# Computed density of states near the Fermi level and net spin moment per atom for a set of films with (001) faces

Listed: density of states near the Fermi level and net spin moment per atom of 8 films with (001) faces. All values were calculated with PBE in Quantum ESPRESSO 7.5. Prior to these calculations, all structures had been relaxed with PBEsol.

<table>
<tr><th>crystal</th><th>crystal structure</th><th>film</th><th>DOS within 0.2 eV of the Fermi level (states/eV per atom)</th><th>net moment per atom (μB)</th></tr>
<tr><td>Ni(001)</td><td>fcc</td><td>8.7 Å</td><td>1.645</td><td>0.683</td></tr>
<tr><td>Co4Pt2Rh3(001)</td><td>–</td><td>12 Å, Pt at the surface</td><td>1.390</td><td>0.978</td></tr>
<tr><td>Fe(001)</td><td>fcc</td><td>10.2 Å</td><td>1.191</td><td>1.819</td></tr>
<tr><td>CdCu2O3(001)</td><td>–</td><td>7 Å, Cu at the surface</td><td>0.817</td><td>0.214</td></tr>
<tr><td>NiO(001)</td><td>rock salt</td><td>6.1 Å</td><td>0.805</td><td>0.527</td></tr>
<tr><td>VO2(001)</td><td>P4_2/mnm</td><td>7.0 Å</td><td>0.450</td><td>0.199</td></tr>
<tr><td>Sr2VO4(001)</td><td>I4/mmm</td><td>18.8 Å</td><td>0.343</td><td>0.114</td></tr>
<tr><td>MgNiO2(001)</td><td>–</td><td>8 Å, Ni at the surface</td><td>0.294</td><td>0.431</td></tr>
</table>

The largest net spin moment per atom in the table is found for Fe(001) (1.819 μB), the smallest for Sr2VO4(001) (0.114 μB). A tendency is seen for the density of states near the Fermi level to be higher in crystals whose net spin moment per atom is larger. Fe(001) and Ni(001) run against this. Fe(001) has the larger net spin moment per atom (1.819 μB against 0.683 μB), but its density of states near the Fermi level, 1.191 states/eV per atom, is lower than the 1.645 states/eV per atom of Ni(001). An exception is also observed between MgNiO2(001) and VO2(001). With net spin moment per atom values of 0.431 μB and 0.199 μB, the larger net spin moment per atom belongs to MgNiO2(001). However, the density of states near the Fermi level of MgNiO2(001) (0.294 states/eV per atom) is lower than that of VO2(001) (0.450 states/eV per atom).